### Calculated density and volume per atom for crystals of space group Cm

The numbers in this table are calculated, not measured: density and volume per atom for 12 crystals of space group Cm, from PET-OMat-S runs in UPET.

```
crystal,density (g/cm³),volume per atom (Å³)
AlGaInSb3,5.0,32.1
AlGa6In5Sb9As3,5.2,31.0
Ga5BiSb4,5.6,30.7
GeSn2TeSe3,5.7,27.9
Si4Ge5Sn,4.2,23.4
ZnHgS2,5.9,23.3
TaNb3Bi2As2,10.4,20.6
Ni3Au2Sn2,11.3,16.9
Hf5P2CN2,11.4,14.5
TaCrN2,9.5,11.4
Zr3HfTi2N6,7.7,11.3
Sc3Ga2InN6,5.8,11.2
```

The density runs from 4.2 g/cm³ for Si4Ge5Sn up to 11.4 g/cm³ for Hf5P2CN2. Roughly speaking, volume per atom runs against density: a higher density mostly goes with a smaller volume per atom. Not every pair follows it. For TaNb3Bi2As2 the density is 10.4 g/cm³ and for Sc3Ga2InN6 it is 5.8 g/cm³, but the volume per atom of TaNb3Bi2As2 (20.6 Å³) is larger than that of Sc3Ga2InN6 (11.2 Å³). Although the atoms of TaNb3Bi2As2 take up more room than those of Sc3Ga2InN6, TaNb3Bi2As2 is the denser one. Its mean atomic mass is 128.43 u compared with 39.43 u, and that more than makes up for the larger volume.